Outward shift of the neighbours, maximum shift of a host atom, defect formation energy and gap between filled and empty levels of point defects in crystals that contain oxygen

For 10 point defects in crystals that contain oxygen, outward shift of the neighbours, maximum shift of a host atom, defect formation energy and gap between filled and empty levels were calculated with PBEsol using VASP. The results are tabulated below.

| crystal | crystal structure | defect | mean outward shift of neighbours (Å) | max. shift of a host atom (Å) | defect formation energy (eV) | gap between filled and empty levels (eV) |
|---|---|---|---|---|---|---|
| ScAlO3 | R3c | Al-on-Sc antisite, cell of 40 atoms | -0.12 | 0.2 | 1.7 | 4.7 |
| MgGeO3 | C2/m | O vacancy (next to 3 Ge and 1 Mg), cell of 29 atoms | -0.07 | 1.1 | 4.3 | 2.6 |
| Si3GeO8 | Pmmm | O vacancy (site 2 of 4), cell of 35 atoms | -0.03 | 0.1 | 6.6 | 2.8 |
| MgZnO2 | R-3m | Mg-on-Zn antisite, cell of 28 atoms | -0.02 | 0.0 | -2.9 | 2.7 |
| Ba2MgWO6 | Fm-3m | Ba vacancy, cell of 29 atoms | 0.04 | 0.1 | 9.2 | 0.0 |
| CoAgO2 | R-3m | Ag vacancy, cell of 27 atoms | 0.04 | 0.0 | 0.5 | 0.0 |
| ScAl2GaO6 | R3 | Sc-on-Ga antisite, cell of 40 atoms | 0.06 | 0.1 | -3.9 | 4.6 |
| ZnAlInO4 | Imma | In vacancy, cell of 27 atoms | 0.06 | 0.1 | 7.8 | 0.0 |
| BaSnO3 | cubic perovskite | Ba vacancy, cell of 34 atoms | 0.13 | 0.1 | 9.0 | 0.0 |
| ZnGa2O4 | spinel | Ga vacancy, cell of 27 atoms | 0.17 | 0.2 | 9.1 | 0.0 |

Where the gap between filled and empty levels is larger, the defect formation energy is mostly lower. Against this tendency, the O vacancy in Si3GeO8 has a larger gap between filled and empty levels than the Ag vacancy in CoAgO2 (2.8 eV against 0.0 eV) and still a higher defect formation energy (6.6 eV against 0.5 eV). The 3 crystals that contain aluminium have a mean gap between filled and empty levels of 3.1 eV, the others one of 1.2 eV.

Energies are given for neutral defects, referenced to the pure elements as the source and sink of atoms.